For 10 crystals that contain oxygen, the band gap, effective electron mass, formation energy and effective hole mass were calculated with PBEsol using VASP. The results are collected in the following table.

| crystal | structure | band gap (eV) | electron mass (mₑ) | formation energy (eV/atom) | hole mass (mₑ) |
|---|---|---|---|---|---|
| LuYO3 | P2_1/m | 4.25 | 0.878 | -3.71 | 0.8 |
| Li16TaNbP8O | R3 | 1.78 | 0.612 | -0.82 | 1.2 |
| BaLaScO4 | I4mm | 2.89 | 0.589 | -3.31 | 1.4 |
| SrYGaO4 | I4mm | 3.70 | 0.559 | -2.81 | 1.7 |
| La2YAl3O9 | Cmmm | 3.19 | 0.501 | -3.41 | 0.8 |
| Ba4Se3O | Pm-3m | 1.31 | 0.408 | -2.01 | 1.2 |
| ZrSnO4 | I4_1md | 2.23 | 0.346 | -2.60 | 1.8 |
| HfSiSn2O8 | I-4 | 2.32 | 0.317 | -2.41 | 2.9 |
| SiGeSn6O16 | Immm | 1.02 | 0.197 | -1.86 | 1.5 |
| GeSnO4 | Pmn2_1 | 0.97 | 0.189 | -1.74 | 1.4 |

Crystals with a higher formation energy tend to have a smaller band gap. Li16TaNbP8O and SiGeSn6O16 run against this tendency. Li16TaNbP8O has the higher formation energy of the two (-0.82 eV/atom against -1.86 eV/atom), yet its band gap is larger (1.78 eV against 1.02 eV).

Of the crystals in the table, 3 contain yttrium. Their mean formation energy is -3.31 eV/atom, while that of the other crystals is -2.11 eV/atom. Li16TaNbP8O shows the highest formation energy, -0.82 eV/atom, whereas LuYO3 shows the lowest, -3.71 eV/atom.